I ran PET-OMAD-S calculations in UPET 0.3.1 for 13 crystals of space group P4/mmm that contain gallium, and the table gives the resulting minimum optical phonon frequency, Debye temperature, Young's modulus and elastic constant C13.

\begin{tabular}{lrrrr}
\hline
crystal & min. optical phonon at Γ (cm⁻¹) & elastic Debye temperature (K) & Young's modulus (GPa) & C13 (GPa) \\
\hline
GaPt6Bi & 48.7 & 205.5 & 124.1 & 166.84 \\
Sc5GaAs6 & 35.6 & 350.4 & 108.8 & 29.73 \\
GaPt6As & -62.2 & 228.7 & 142.1 & 187.94 \\
GaInS2 & 62.1 & 255.2 & 59.7 & 50.13 \\
TiGa2Ag & 108.6 & 309.6 & 112.0 & 89.73 \\
Cs2GaTlCl6 & -120.9 & 172.7 & 28.5 & 15.62 \\
TiGa & 192.9 & 412.9 & 156.0 & 87.46 \\
AlGaBi2 & -51.9 & 127.4 & 29.3 & 43.80 \\
GaPt6Pb & 58.0 & 221.0 & 142.7 & 162.10 \\
AlGaRu2 & 134.9 & 447.5 & 247.0 & 161.36 \\
Li2GaPb & -38.9 & 203.5 & 44.1 & 26.66 \\
Sc2ZnGa & 60.1 & 372.8 & 114.1 & 65.66 \\
GaPt6Sb & 58.5 & 232.8 & 150.0 & 171.18 \\
\hline
\end{tabular}

The highest elastic constant C13 in the table belongs to GaPt6As (187.94 GPa), and the lowest to Cs2GaTlCl6 (15.62 GPa). Crystals with a higher Young's modulus tend to have a higher elastic constant C13 as well, although the trend is not strict. An exception is TiGa: its Young's modulus (156.0 GPa) is higher than that of GaPt6Bi (124.1 GPa), yet its elastic constant C13 (87.46 GPa) is lower than that of GaPt6Bi (166.84 GPa).

In the table above, negative phonon frequencies denote imaginary frequencies. An imaginary frequency indicates that the structure is not stable in this form.